Table of films that contain germanium with minimum direct gap, ionisation energy and mean nearest-neighbour distance

Here are 21 films that contain germanium with their minimum direct gap, ionisation energy and mean nearest-neighbour distance. These values come from PBEsol calculations run in GPAW.

| crystal | crystal structure | film | minimum direct gap (eV) | ionisation energy (eV) | mean nearest-neighbour distance (Å) |
|---|---|---|---|---|---|
| ZrGeO4(100) | I-4m2 | 7.6 Å | 3.03 | 6.7 | 1.8758 |
| SiGeO4(100) | P-42_1m | 6.5 Å | 2.98 | 8.5 | 1.7719 |
| Mg3Zn5Ge2O10(11-20) | – | 8 Å, Ge at the surface | 2.28 | 5.7 | 1.9783 |
| Si2GeSnC2(010) | Cm | 3.4 Å | 1.49 | 5.1 | 1.9303 |
| GeSe2(110) | I-42d | 6.1 Å | 1.47 | 5.7 | 2.3129 |
| BeGeAs2(11-20) | R3m | 3.8 Å | 1.29 | 5.4 | 2.2517 |
| GeSnSeS(110) | Pmc2_1 | 8.8 Å | 1.04 | 4.9 | 2.4857 |
| GeSnO4(010) | Cmmm | 13.1 Å | 1.02 | 7.5 | 1.9362 |
| Ge15As2N18(0001) | – | 8 Å, As at the surface | 0.99 | 5.6 | 1.8471 |
| CdGeAs2(110) | I-42d | 8.4 Å | 0.80 | 5.0 | 2.4627 |
| BeGeAsP(11-20) | R3m | 7.5 Å | 0.74 | 5.1 | 2.2191 |
| Ge3TeSeS(010) | Cm | 5.9 Å | 0.74 | 4.8 | 2.4795 |
| Ge5C(11-20) | P3m1 | 3.8 Å | 0.70 | 4.7 | 2.1640 |
| GeTe(11-20) | R3m | 16.6 Å | 0.59 | 4.7 | 2.7912 |
| CaGe2(11-20) | P6_3mc | 8.0 Å | 0.56 | 4.2 | 2.6388 |
| Si3GeC2(100) | Imm2 | 9.4 Å | 0.51 | 5.3 | 1.9572 |
| Cu2GeS3(010) | Cc | 11.1 Å | 0.46 | 5.1 | 2.2363 |
| Ge2Sb2Te5(100) | P-1 | 10.2 Å | 0.43 | 4.5 | 2.7913 |
| Si2Ge2Br(010) | – | 13 Å, H-capped, Br at the surface | 0.42 | 5.2 | 2.3325 |
| GeSn2C(11-20) | R3m | 7.8 Å | 0.32 | 4.3 | 2.2757 |
| Si2GeC(11-20) | P6_3mc | 8.6 Å | 0.20 | 4.5 | 2.0084 |

In this set, ZrGeO4(100) has the largest minimum direct gap, 3.03 eV, and Si2GeC(11-20) the smallest, 0.20 eV. Minimum direct gap and ionisation energy broadly move in the same direction in this set: a larger minimum direct gap tends to come with a higher ionisation energy.

For GeSnSeS(110) and Si3GeC2(100), the minimum direct gap is 1.04 eV and 0.51 eV, and the ionisation energy is 4.9 eV and 5.3 eV. Here the crystal with the larger minimum direct gap has the lower ionisation energy, against the tendency. Likewise, Ge3TeSeS(010) does not follow the pattern when compared with Si2Ge2Br(010). Its minimum direct gap is larger, at 0.74 eV against 0.42 eV, while its ionisation energy, at 4.8 eV, is lower than that of Si2Ge2Br(010), which is 5.2 eV. Splitting the table helps here: 4 crystals contain oxygen, with a mean minimum direct gap of 2.33 eV, while the others average 0.75 eV.